Listed below are 18 crystals that contain rhenium together with their formation energy and volume per atom, as obtained from calculations with PBEsol in VASP 6.6.1.

| crystal | formation energy (eV/atom) | volume per atom (Å³) |
|---|---|---|
| ReB2 (P6_3/mmc) | -0.451 | 9.0 |
| Fe3Ni2Re3 (Amm2) | 0.014 | 12.0 |
| Mn5Pt2Re (Amm2) | -0.213 | 12.1 |
| LiRePb2O6 (Fm-3m) | -1.536 | 12.3 |
| Ca2ScReO6 (Fm-3m) | -2.654 | 12.4 |
| Re3S3N2 (P-62m) | 0.600 | 12.5 |
| Re2Si (I4/mmm) | -0.269 | 13.4 |
| NiReP (half-Heusler) | 0.530 | 13.5 |
| NaAuRe2O8 (I-4) | -1.350 | 13.6 |
| Re2MoSeO12 (P4mm) | -1.389 | 14.2 |
| RuRe (CsCl type) | 0.586 | 14.2 |
| Re7W (Pmmm) | 0.101 | 14.8 |
| Re3Mo (I4/mmm) | 0.128 | 14.8 |
| TiTaNb2Re4 (P2_1/m) | -0.222 | 15.6 |
| ZrHfV2Re2 (Pmma) | -0.391 | 16.4 |
| MgReS4 (P2/m) | -0.545 | 17.4 |
| PtReTe2S2 (Imm2) | -0.256 | 23.1 |
| Ca3MnReSe7 (I4mm) | -0.819 | 23.9 |

The volume per atom ranges from 9.0 Å³ for ReB2 to 23.9 Å³ for Ca3MnReSe7. For the crystals considered here, the volume per atom and the formation energy vary largely independently of each other. For the rest of the table the mean volume per atom is 14.1 Å³, whereas for the 3 crystals that contain sulfur it is 17.7 Å³.